### Point defects in crystals that contain potassium: substitution energy and distance to the site's neighbours

We calculated substitution energy and distance to the site's neighbours for 8 point defects in crystals that contain potassium with MACE-MPA-0+D3(BJ), using MACE. The table gives the results.

\begin{tabular}{lrrrr}
\hline
crystal & crystal structure & defect & substitution energy (eV) & mean distance to neighbours (Å) \\
\hline
K2ZrO3 & Pnma & Ba-doped, cell of 24 atoms & -0.586 & 2.7686 \\
KLiTe & P4/nmm & I-doped, −1\% biaxial strain in the (001) plane, cell of 24 atoms & -0.081 & 3.1224 \\
KNa4Cl5 & R-3m & Li-doped, cell of 30 atoms & 0.167 & 2.6798 \\
K2Be2AsP & P-6m2 & Te-doped, cell of 24 atoms & 0.199 & 2.3521 \\
CsKScAgCl6 & F-43m & Hg-doped, cell of 40 atoms & 0.719 & 2.7328 \\
K2NaGaAs2 & C2/c & Pb-doped, cell of 24 atoms & 1.146 & 2.8235 \\
KBr & R-3m & S-doped, −2.4\% biaxial strain in the (111) plane, cell of 32 atoms & 2.662 & 3.0750 \\
K2O & P-3 & N-doped, cell of 27 atoms & 5.131 & 2.8046 \\
\hline
\end{tabular}

The substitution energy and the distance to the site's neighbours show no clear relation in this table. The distance to the site's neighbours ranges from 2.3521 Å for Te-doped K2Be2AsP to 3.1224 Å for I-doped KLiTe. The defects carry no charge, and atoms added or removed are taken from or given to the pure elements.